Formation energy, density and volume per atom across crystals that contain boron

Using VASP 6.6.1 with r2SCAN, we calculated the formation energy, density and volume per atom of 11 crystals that contain boron. The table summarises these values.

| crystal | formation energy (eV/atom) | density (g/cm³) | volume per atom (Å³) |
|---|---|---|---|
| TaV3B4 (P-1) | −0.8596 | 8.1 | 9.62 |
| NbV2B6 (R-3m) | −0.7294 | 5.8 | 8.33 |
| NbB2 (R-3m) | −0.6853 | 6.4 | 9.87 |
| VB2 (P6_3/mmc) | −0.6743 | 4.8 | 8.30 |
| ThLaW2B8 (Amm2) | −0.5235 | 10.0 | 11.47 |
| Co2B (Pnma) | −0.1129 | 8.2 | 8.68 |
| Pt2B (P4/mmm) | −0.1074 | 17.1 | 12.98 |
| NaB (P6_3/mmc) | 0.0355 | 1.9 | 14.97 |
| TaGe2B (P3m1) | 0.2762 | 8.2 | 17.12 |
| CdSiB4 (Pmmm) | 0.6142 | 5.0 | 10.20 |
| B2SbN (P-4m2) | 0.6518 | 5.4 | 12.00 |

Among these crystals, TaGe2B has the largest volume per atom, at 17.12 Å³, and VB2 the smallest volume per atom, at 8.30 Å³. There is a general tendency for the volume per atom to be larger in crystals whose formation energy is higher.

Compare VB2 with TaV3B4. Although the formation energy of VB2 (−0.6743 eV/atom) is higher than that of TaV3B4 (−0.8596 eV/atom), the volume per atom of VB2 (8.30 Å³) is smaller than that of TaV3B4 (9.62 Å³). We see the same kind of departure when comparing CdSiB4 with Pt2B. Here CdSiB4 has the higher formation energy, 0.6142 eV/atom as opposed to −0.1074 eV/atom, and yet its volume per atom (10.20 Å³) is smaller than that of Pt2B (12.98 Å³). For the 3 crystals that contain vanadium, the mean volume per atom comes to 8.75 Å³. The remaining crystals average 12.16 Å³.